I ran LDA calculations in VASP for 18 crystals of space group P6_3/mmc, and the table gives the density of states near the Fermi level, density and volume per atom that came out of them. The mean atomic mass is given by the formula and does not depend on the calculations.

| crystal | mean atomic mass (u) | DOS within 0.2 eV of the Fermi level (states/eV per atom) | density (g/cm³) | volume per atom (Å³) |
|---|---|---|---|---|
| TiC | 29.9 | 0.133 | 4.29 | 11.58 |
| SiS2 | 30.7 | 0.170 | 2.99 | 17.07 |
| V2AlC | 35.2 | 0.540 | 5.09 | 11.49 |
| Ti2GaN | 44.9 | 0.400 | 6.03 | 12.35 |
| NiMoP2 | 54.1 | 0.287 | 6.95 | 12.94 |
| TiGe | 60.2 | 0.266 | 4.94 | 20.26 |
| Al3Pt | 69.0 | 0.466 | 7.37 | 15.55 |
| TaO2 | 71.0 | 0.845 | 9.79 | 12.04 |
| Zr2S | 71.5 | 0.432 | 6.12 | 19.40 |
| ZrNb2C | 72.3 | 0.982 | 7.59 | 15.80 |
| BaCuP | 77.3 | 0.217 | 5.81 | 22.09 |
| ZrNi2Sn | 81.8 | 0.683 | 8.96 | 15.17 |
| ZrAs | 83.1 | 0.303 | 7.05 | 19.57 |
| NbSe2 | 83.6 | 0.835 | 6.85 | 20.26 |
| Mn3Ir | 89.3 | 1.035 | 13.39 | 11.07 |
| CaIn2 | 89.9 | 0.151 | 5.97 | 25.01 |
| HfNb2C | 94.1 | 0.952 | 10.04 | 15.56 |
| Hf2AlN | 99.5 | 0.341 | 10.95 | 15.08 |

Crystals with a higher density of states near the Fermi level mostly have a higher density as well. Compare V2AlC with NiMoP2. Although V2AlC has the higher density of states near the Fermi level, 0.540 states/eV per atom against 0.287 states/eV per atom, its density of 5.09 g/cm³ is lower than that of NiMoP2, 6.95 g/cm³.

The same kind of exception occurs with NbSe2 and Hf2AlN. Although NbSe2 has a higher density of states near the Fermi level (0.835 states/eV per atom, versus 0.341 states/eV per atom for Hf2AlN), its density is lower, namely 6.85 g/cm³ versus 10.95 g/cm³. Of the crystals in the table, 3 contain niobium. Their mean density of states near the Fermi level is 0.923 states/eV per atom, while the others average 0.418 states/eV per atom. The density of states near the Fermi level ranges from 0.133 states/eV per atom for TiC to 1.035 states/eV per atom for Mn3Ir.

As a rule, LDA underestimates volumes slightly and therefore overestimates densities slightly.